Shortest interatomic distance, volume per atom and density of crystals with the diamond structure

The following 14 crystals with the diamond structure are listed with their shortest interatomic distance, volume per atom and density, as calculated with PBEsol in the unnamed program.

```json
[
  {"crystal": "Te", "shortest distance (Å)": 3.057, "volume per atom (Å³)": 44.00, "density (g/cm³)": 4.8},
  {"crystal": "Y", "shortest distance (Å)": 2.958, "volume per atom (Å³)": 39.85, "density (g/cm³)": 3.7},
  {"crystal": "Mg", "shortest distance (Å)": 2.937, "volume per atom (Å³)": 38.99, "density (g/cm³)": 1.0},
  {"crystal": "La", "shortest distance (Å)": 2.842, "volume per atom (Å³)": 35.34, "density (g/cm³)": 6.5},
  {"crystal": "Sc", "shortest distance (Å)": 2.725, "volume per atom (Å³)": 31.15, "density (g/cm³)": 2.4},
  {"crystal": "Zr", "shortest distance (Å)": 2.657, "volume per atom (Å³)": 28.97, "density (g/cm³)": 5.2},
  {"crystal": "Pt", "shortest distance (Å)": 2.465, "volume per atom (Å³)": 23.06, "density (g/cm³)": 14.1},
  {"crystal": "Ge", "shortest distance (Å)": 2.458, "volume per atom (Å³)": 22.86, "density (g/cm³)": 5.3},
  {"crystal": "Re", "shortest distance (Å)": 2.423, "volume per atom (Å³)": 21.89, "density (g/cm³)": 14.1},
  {"crystal": "Ti", "shortest distance (Å)": 2.390, "volume per atom (Å³)": 21.16, "density (g/cm³)": 3.8},
  {"crystal": "Ir", "shortest distance (Å)": 2.384, "volume per atom (Å³)": 20.88, "density (g/cm³)": 15.3},
  {"crystal": "Ru", "shortest distance (Å)": 2.335, "volume per atom (Å³)": 19.58, "density (g/cm³)": 8.6},
  {"crystal": "Cr", "shortest distance (Å)": 2.169, "volume per atom (Å³)": 15.70, "density (g/cm³)": 5.5},
  {"crystal": "Fe", "shortest distance (Å)": 2.081, "volume per atom (Å³)": 13.86, "density (g/cm³)": 6.7}
]
```

The shortest interatomic distance ranges from 2.081 Å for Fe to 3.057 Å for Te. Sorted by shortest interatomic distance, the crystals stand in exactly the same order as when sorted by volume per atom.